Surface energy and work function of films that contain palladium

For 6 films that contain palladium, we calculated surface energy and work function with rev-vdW-DF2 in CP2K 2026.2. The results are in the table.

```
crystal        crystal structure    film  surface energy (J/m²)  work function (eV)
PdPtSi2(100)              Pmn2_1   5.3 Å                  1.654                4.89
PdSn(100)                   Pnma  12.3 Å                  1.274                4.43
HfPdBi(110)                 I4mm   9.6 Å                  1.173                4.17
BaPdAs(11-20)              P-6m2  10.8 Å                  0.910                3.47
PdTeSe(11-20)               P3m1   9.8 Å                  0.816                4.84
PdTe(10-10)            NiAs type   7.2 Å                  0.629                4.88
```

The largest work function is found for PdPtSi2(100) (4.89 eV), the smallest work function for BaPdAs(11-20) (3.47 eV). Knowing the work function of a crystal here does not tell much about its surface energy. PdPtSi2(100) and PdTeSe(11-20) have nearly the same work function (4.89 eV and 4.84 eV). Their surface energy differs clearly: 1.654 J/m² against 0.816 J/m².